Below, 18 point defects in crystals that contain silver are listed together with their distance to the site's neighbours and change in volume per atom. All values were obtained from calculations with PET-MAD-S 1.6 in UPET 0.3.1.

<table>
<tr><th>crystal</th><th>crystal structure</th><th>defect</th><th>mean distance to neighbours (Å)</th><th>change in volume (%)</th></tr>
<tr><td>AgBF5</td><td>P4/n</td><td>5% O</td><td>1.909</td><td>-0.299</td></tr>
<tr><td>Ag2CO3</td><td>P2_1/m</td><td>Mg-doped, cell of 36 atoms</td><td>1.989</td><td>0.823</td></tr>
<tr><td>AgO</td><td>P4_2/mmc</td><td>6.25% N</td><td>2.084</td><td>-0.470</td></tr>
<tr><td>AlAgS2</td><td>P3m1</td><td>25% Se</td><td>2.491</td><td>4.042</td></tr>
<tr><td>In3AgP2Te2</td><td>P-4m2</td><td>12.5% Ge</td><td>2.580</td><td>0.547</td></tr>
<tr><td>InAgSe2</td><td>I-42d</td><td>Hg-doped, cell of 40 atoms</td><td>2.661</td><td>-0.019</td></tr>
<tr><td>AgAu2Sn</td><td>P-6m2</td><td>As-doped, cell of 32 atoms</td><td>2.671</td><td>-1.088</td></tr>
<tr><td>BaAgAs</td><td>P6_3/mmc</td><td>Cd-doped, cell of 24 atoms</td><td>2.680</td><td>1.000</td></tr>
<tr><td>Al2AgPd</td><td>Heusler</td><td>25% Si</td><td>2.701</td><td>0.044</td></tr>
<tr><td>Ag2HgSnSe2S2</td><td>C2</td><td>12.5% Au</td><td>2.753</td><td>-0.415</td></tr>
<tr><td>Al3Ag</td><td>Cmmm</td><td>Pd-doped, cell of 32 atoms</td><td>2.788</td><td>-0.991</td></tr>
<tr><td>ZnAgPt2</td><td>P4/mmm</td><td>Mg-doped, cell of 32 atoms</td><td>2.851</td><td>-0.314</td></tr>
<tr><td>AgAu7</td><td>Fm-3m</td><td>Cu-doped, cell of 32 atoms</td><td>2.869</td><td>-1.006</td></tr>
<tr><td>Mg4Ag3Au</td><td>Im-3m</td><td>Cd-doped, cell of 32 atoms</td><td>2.894</td><td>0.397</td></tr>
<tr><td>TiAg</td><td>P4/nmm</td><td>6.25% In</td><td>2.941</td><td>0.299</td></tr>
<tr><td>Ag3Au</td><td>I4/mmm</td><td>Hg-doped, cell of 32 atoms</td><td>2.949</td><td>0.532</td></tr>
<tr><td>Mg3Ag13</td><td>P4mm</td><td>In-doped, cell of 32 atoms</td><td>2.965</td><td>0.973</td></tr>
<tr><td>GaCd2AgTe4</td><td>I-42m</td><td>Pb-doped, cell of 32 atoms</td><td>3.004</td><td>2.579</td></tr>
</table>

No consistent connection is found here between change in volume per atom and distance to the site's neighbours. With 4.042 %, the change in volume per atom of AlAgS2 with 25% Se is the largest in the table. That of As-doped AgAu2Sn, -1.088 %, is the smallest.